# Computed mean nearest-neighbour distance, surface energy and minimum direct gap of films that contain oxygen

We calculated the mean nearest-neighbour distance, surface energy and minimum direct gap of 11 films that contain oxygen with PBE+D3, using SIESTA, and collected the results in the table below.

```
crystal	crystal structure	film	mean nearest-neighbour distance (Å)	surface energy (J/m²)	minimum direct gap (eV)
In2O3(0001)	R-3c	7.3 Å	2.10	1.3	1.598
ZnSnO3(10-11)	R-3	8.9 Å	2.02	2.0	1.085
CdO(110)	zinc blende	14.6 Å	2.19	1.1	0.415
SiGeO4(100)	Cmmm	9.2 Å	1.79	1.6	1.972
SnSiO4(010)	Cmmm	9.7 Å	1.87	1.5	0.988
ZnO(10-10)	wurtzite	11.2 Å	1.95	1.4	1.106
SiO2(0001)	P3_121	9.1 Å	1.61	2.5	3.750
La2O3(0001)	P-3m1	12.1 Å	2.44	1.0	4.127
MgPbO2(100)	P4/nmm	9.6 Å	2.13	0.9	1.369
GeO2(0001)	P3_221	5.7 Å	1.73	1.7	1.835
MgO(001)	rock salt	4.2 Å	2.12	1.4	3.666
```

Of all the crystals listed, SiO2(0001) has the highest surface energy at 2.5 J/m², while MgPbO2(100) has the lowest at 0.9 J/m². As a rule of thumb for this table, the larger the mean nearest-neighbour distance, the lower the surface energy, although the trend is not strict.

One exception is ZnSnO3(10-11) compared with SiGeO4(100): ZnSnO3(10-11) has the larger mean nearest-neighbour distance of the two (2.02 Å against 1.79 Å), yet its surface energy is higher (2.0 J/m² against 1.6 J/m²). The 3 crystals that contain silicon have a mean surface energy of 1.9 J/m², compared with 1.4 J/m² for the others.